# Results for crystals that contain titanium: density and mean nearest-neighbour distance

For 18 crystals that contain titanium we calculated density and mean nearest-neighbour distance with PET-OMat-S, using UPET 0.3.1, and collected the results in the table. The mean atomic mass is not a result of the calculations. It follows directly from the formula.

```
crystal     structure  mean atomic mass (u)  density (g/cm³)  mean nearest-neighbour distance (Å)
Ti8Al4CN3       P-3m1                    34             4.20                                 2.28
TiNbV2O8         Cmmm                    31             4.63                                 1.98
Ti2AlN3         P-3m1                    27             4.92                                 2.07
Zr6TiN7          R-3m                    50             6.98                                 2.27
Ti3VO8           C2/m                    27             4.21                                 1.96
TiNbAl2Rh4       Pmm2                    76             8.42                                 2.60
TiVB2            Amm2                    30             5.08                                 2.04
TiPdTe4         P-3m1                   111             6.81                                 2.75
TiFe2BiO6          R3                    46             6.35                                 2.00
TiCoSi           Pnma                    45             5.72                                 2.39
Ti2NbWO8           Pm                    42             6.01                                 1.99
CsLaTi2S6       P-6m2                    56             4.14                                 2.61
Ti3Se4         P6_3/m                    66             5.00                                 2.57
Zr2Ti5C3N4        R3m                    37             5.72                                 2.18
TiRuSi           Pnma                    59             6.73                                 2.50
TiTaN2         P4/mmm                    64            10.39                                 2.17
TiTaCo6         P-6m2                    73            10.28                                 2.49
Zr2TiWSi4        Pmm2                    66             6.57                                 2.61
```

The largest mean nearest-neighbour distance in the table belongs to TiPdTe4, at 2.75 Å. At the other end is Ti3VO8, with 1.96 Å. There is a tendency for the mean nearest-neighbour distance to be larger in crystals whose mean atomic mass is higher. The tendency does not hold for TiTaCo6 and CsLaTi2S6. The mean atomic mass of TiTaCo6 is higher, at 73 u against 56 u, but its mean nearest-neighbour distance is smaller: 2.49 Å against 2.61 Å.